Here are 16 crystals with the wurtzite structure with their band gap, density and mean nearest-neighbour distance. The values were calculated with r2SCAN+D3(BJ), using VASP. The mean atomic mass column did not need any calculation, since it comes straight from the chemical formula.

\begin{tabular}{lrrrr}
\hline
crystal & band gap (eV) & mean atomic mass (u) & density (g/cm³) & mean nearest-neighbour distance (Å) \\
\hline
LiCl & 6.77 & 21.20 & 1.767 & 2.3465 \\
LiBr & 5.72 & 43.42 & 2.965 & 2.5079 \\
BP & 1.15 & 20.89 & 3.018 & 1.9491 \\
AlN & 5.02 & 20.49 & 3.308 & 1.8811 \\
MgSe & 3.44 & 51.64 & 3.330 & 2.5558 \\
LiI & 5.14 & 66.92 & 3.475 & 2.7477 \\
BN & 5.71 & 12.41 & 3.509 & 1.5587 \\
YCl & 0.00 & 62.18 & 3.991 & 2.6982 \\
BeSe & 3.65 & 43.99 & 4.303 & 2.2233 \\
CuS & 0.00 & 47.80 & 4.703 & 2.2172 \\
InAs & 0.21 & 94.87 & 5.609 & 2.6304 \\
ZnTe & 1.93 & 96.49 & 5.705 & 2.6310 \\
ZnO & 1.24 & 40.69 & 5.747 & 1.9680 \\
CuSe & 0.00 & 71.26 & 6.004 & 2.3343 \\
GaN & 2.37 & 41.87 & 6.129 & 1.9438 \\
HgS & 0.00 & 116.33 & 7.494 & 2.5556 \\
\hline
\end{tabular}

Look at LiCl 6.77 eV, LiBr 5.72 eV, LiI 5.14 eV, where just one element goes down the periodic table within its group. The band gap decreases throughout. There is a tendency for a larger band gap to go with a lower density. It is a tendency, not a strict rule. The tendency does not hold for GaN and YCl. Although GaN has a larger band gap (2.37 eV against 0.00 eV), its density (6.129 g/cm³) is higher than that of YCl (3.991 g/cm³). A further case is BeSe compared with BP. Its band gap is larger, 3.65 eV rather than 1.15 eV, while its density is higher, 4.303 g/cm³ rather than 3.018 g/cm³.